We calculated the volume per atom, formation energy and density for 9 crystals of space group P6_3/mmc and collected the results in the table below. The method was SCAN, and the program was VASP. The column with the mean atomic mass was taken from the formulas, not from the calculations.

| crystal | mean atomic mass (u) | volume per atom (Å³) | formation energy (eV/atom) | density (g/cm³) |
|---|---|---|---|---|
| CaHCl | 25.51 | 16.982 | -1.6815 | 2.49 |
| CaHBr | 40.33 | 18.998 | -1.5258 | 3.53 |
| AlN | 20.49 | 9.645 | -1.6029 | 3.53 |
| CaHI | 56.00 | 22.310 | -1.2667 | 4.17 |
| RuSi | 64.58 | 16.502 | 0.0119 | 6.50 |
| ScRu2 | 82.37 | 15.980 | -0.4809 | 8.56 |
| ZrNi2Sn | 81.83 | 15.669 | -0.5980 | 8.67 |
| TaAs | 127.94 | 21.102 | 0.1132 | 10.07 |
| NbPt3 | 169.54 | 15.186 | -0.8119 | 18.54 |

The highest density in the table belonged to NbPt3, with 18.54 g/cm³, and the lowest to CaHCl, with 2.49 g/cm³. When we sorted the crystals by density, the mean atomic mass mostly rose along with it: where the density was higher, the mean atomic mass was usually higher too. Not all crystals followed this. Compared with CaHCl, AlN had a higher density, 3.53 g/cm³ against 2.49 g/cm³, and still a lower mean atomic mass, 20.49 u against 25.51 u. We found that CaHCl had both the heavier atoms and the lower density. The extra room its atoms took up accounted for this: the volume per atom was 16.982 Å³, compared with 9.645 Å³ for AlN. Dividing mean atomic mass by volume per atom gives density, so the volume difference decided the result.